The workflow computed density and mean nearest-neighbour distance for 10 crystals of three elements. It used PET-OMat-S as the method and UPET as the program. The results are collected in the following table. The chemical formula alone gives the mean atomic mass. It is listed for reference, not as a calculated result.

| crystal | structure | density (g/cm³) | mean atomic mass (u) | mean nearest-neighbour distance (Å) |
|---|---|---|---|---|
| Al2CoO4 | spinel | 4.3 | 25.3 | 1.940 |
| GaHO2 | Pmn2_1 | 5.2 | 25.7 | 1.397 |
| BaLi4N2 | I4_1/amd | 3.0 | 27.6 | 2.106 |
| TiAlCo2 | P4/mmm | 6.4 | 48.2 | 2.530 |
| LuAlN2 | P4/mmm | 8.4 | 57.5 | 2.243 |
| HfSn3S8 | I-42m | 4.9 | 65.9 | 2.502 |
| FeNiMo | P3m1 | 9.0 | 70.2 | 2.546 |
| CoNi2Pd | P2/m | 9.7 | 70.7 | 2.563 |
| AlCuPt | I4mm | 11.4 | 95.2 | 2.583 |
| BaNiIr2 | R3m | 10.5 | 145.1 | 2.651 |

The mean nearest-neighbour distance ranges from 1.397 Å for GaHO2 to 2.651 Å for BaNiIr2. Sorting by mean nearest-neighbour distance gives a rough picture of the mean atomic mass. Crystals with a larger mean nearest-neighbour distance mostly also have a higher mean atomic mass. Al2CoO4 and GaHO2 are an example of an exception. Although the mean nearest-neighbour distance of Al2CoO4 is larger, at 1.940 Å against 1.397 Å, its mean atomic mass is lower, at 25.3 u against 25.7 u.